Let me start with what is in the table: 14 films that contain zirconium and their ionisation energy, minimum direct gap, surface energy and electron affinity, each value from a VASP 6.6.1 calculation with PBEsol.

```
crystal            crystal structure    film  ionisation energy (eV)  minimum direct gap (eV)  surface energy (J/m²)  electron affinity (eV)
SrZrO3(001)                     Pnma   5.8 Å                     5.4                      3.4                  1.138                    1.98
Sr2ZrHfO6(100)                  I4/m  11.5 Å                     6.0                      3.9                  1.247                    2.13
CaSc2ZrO6(010)                P2_1/c   7.7 Å                     6.2                      3.8                  0.881                    2.50
ZrTiPb2O6(010)                  Amm2  16.0 Å                     5.5                      2.4                  0.793                    3.11
BaSrZrTiO6(100)                  I-4   8.6 Å                     6.0                      2.9                  1.145                    3.15
CaZrNi2Sb2(11-20)                R3m   4.3 Å                     3.5                      0.4                  1.298                    3.16
ZrHfO4(010)                       Pc  10.5 Å                     7.2                      3.9                  1.488                    3.32
ZrSiC2(11-20)                 P6_3mc   5.0 Å                     3.8                      0.2                  1.755                    3.69
ZrCoBi(110)             half-Heusler   8.7 Å                     4.1                      0.2                  1.659                    3.86
ZrSeO(100)                    P4/nmm   9.1 Å                     5.2                      1.0                  1.065                    4.16
ZrInAgTe3(010)                P2_1/m   4.1 Å                     5.4                      1.0                  0.335                    4.39
ZrTiS4(010)                   P2_1/m   7.3 Å                     6.0                      1.0                  0.739                    5.07
ZrSnS4(110)                     Imma  10.3 Å                     6.2                      1.1                  0.384                    5.10
Ca2ZrSnS6(010)                P2_1/c  10.5 Å                     6.0                      0.9                  0.586                    5.16
```

If we look down the ionisation energy column, ZrHfO4(010) has the highest ionisation energy, 7.2 eV, while CaZrNi2Sb2(11-20) has the lowest ionisation energy, 3.5 eV. As a rough rule in this table, a higher ionisation energy goes along with a larger minimum direct gap, with some exceptions. Take ZrTiS4(010) and SrZrO3(001), though. The ionisation energy of ZrTiS4(010) is higher, 6.0 eV to 5.4 eV, but its minimum direct gap, at 1.0 eV, is smaller than the 3.4 eV of SrZrO3(001). The 7 crystals that contain oxygen have a mean ionisation energy of 5.9 eV, and the rest a mean of 5.0 eV.